We calculated the effective electron mass, minimum direct gap and effective hole mass of 20 crystals that contain sulfur with LDA, using SIESTA 5.4.2, and list them in the table. Before these calculations, the structures were relaxed with PBE+D3(BJ), which is not the method used for the values themselves.

```
crystal	structure	electron mass (mₑ)	minimum direct gap (eV)	hole mass (mₑ)
Mo2TeS3	Imm2	0.6	0.683	2.35
Mo4Te3Se2S3	Pm	0.5	0.926	1.35
Mo4Se7S	P3m1	0.6	1.093	1.04
W4Se7S	P3m1	0.5	1.179	0.91
WMoTeS3	P3m1	0.6	1.243	0.83
WMoSe2S2	P-6m2	0.5	1.284	0.76
WMo2SeS5	P3m1	0.6	1.528	0.74
ZrHfSnS6	P3m1	0.5	1.376	0.65
WMoS4	R3m	0.6	1.606	0.64
ZrHfSeS5	Pm	0.3	0.860	0.59
Sn4Se3S5	P3m1	0.3	0.865	0.57
Sn3Se5S	P3m1	0.3	0.663	0.52
Al4Se3S	P3m1	0.5	2.098	0.43
Bi4Te3S3	Cm	0.3	0.452	0.34
Al4TeSe2S	P3m1	0.5	1.191	0.31
ZrHfSeS3	P3m1	0.5	1.031	0.28
MgPbSeS	P3m1	0.3	0.426	0.27
Ga5InSe4S2	Cm	0.1	0.723	0.21
GaInSeS	R3m	0.1	0.567	0.19
Ga2In2Se3S	P3m1	0.1	0.420	0.14
```

- The largest minimum direct gap belongs to Al4Se3S (2.098 eV) and the smallest to Ga2In2Se3S (0.420 eV).
- The effective electron mass and the minimum direct gap largely go together: a larger effective electron mass usually comes with a larger minimum direct gap.
- Mo2TeS3 and W4Se7S provide a counterexample. The effective electron mass of Mo2TeS3 is larger (0.6 mₑ against 0.5 mₑ), but the minimum direct gap of Mo2TeS3 is smaller (0.683 eV against 1.179 eV).
- If we separate the 3 crystals that contain indium from the rest, their mean minimum direct gap is 0.570 eV, compared with 1.088 eV for the rest.